## Minimum optical phonon frequency, volume per atom and maximum zone-centre phonon frequency without LO shift calculated for crystals that contain lead

For each of 12 crystals that contain lead, the following table gives the minimum optical phonon frequency, volume per atom and maximum zone-centre phonon frequency without LO shift as calculated with SevenNet-l3i5 in SevenNet.

| crystal | structure | min. optical phonon at Γ (cm⁻¹) | volume per atom (Å³) | max. phonon at Γ, no LO shift (cm⁻¹) |
|---|---|---|---|---|
| CaPbH4 | Pmn2_1 | 16.79 | 13.22 | 1115.6 |
| TiSnPb2O6 | Fm-3m | −108.16 | 13.31 | 761.1 |
| HfSnPb2O6 | I4/m | −73.74 | 14.09 | 736.1 |
| Ba2TiPbO6 | Fm-3m | 55.88 | 14.74 | 686.8 |
| SrSn2PbO6 | P-6m2 | −176.56 | 15.77 | 580.5 |
| Mn2Cu2PbAs | P4mm | 67.26 | 16.10 | 201.3 |
| TaPb2BiO6 | Amm2 | 31.87 | 17.98 | 786.3 |
| Al2SnPbO6 | Pmm2 | −291.47 | 18.14 | 760.7 |
| Zn3Sn2PbP6 | P-4m2 | 44.44 | 23.89 | 316.4 |
| CdPtPb | P4/nmm | 54.51 | 24.77 | 116.6 |
| Nb6PbSe16 | Amm2 | −40.17 | 27.10 | 256.3 |
| ZnPbTeSe | P3m1 | 19.71 | 33.19 | 176.5 |

In most cases, a larger volume per atom goes together with a lower maximum zone-centre phonon frequency without LO shift. An exception is TaPb2BiO6: its volume per atom (17.98 Å³) is larger than that of HfSnPb2O6 (14.09 Å³), yet its maximum zone-centre phonon frequency without LO shift, 786.3 cm⁻¹, is higher than that of HfSnPb2O6 (736.1 cm⁻¹).

Likewise, Al2SnPbO6 shows the larger volume per atom when compared with SrSn2PbO6 (18.14 Å³ and 15.77 Å³, respectively), but its maximum zone-centre phonon frequency without LO shift is higher (760.7 cm⁻¹ against 580.5 cm⁻¹). Across the table, the volume per atom ranges from 13.22 Å³ for CaPbH4 to 33.19 Å³ for ZnPbTeSe. On average, crystals that contain oxygen (6 of them) show a volume per atom of 15.67 Å³, and the others one of 23.05 Å³.

For the phonon frequencies tabulated here, negative values correspond to imaginary modes. Such modes indicate that this form of the structure is not stable. Calculations of this kind do not show whether all of these crystals can be made, and some of them exist only on paper.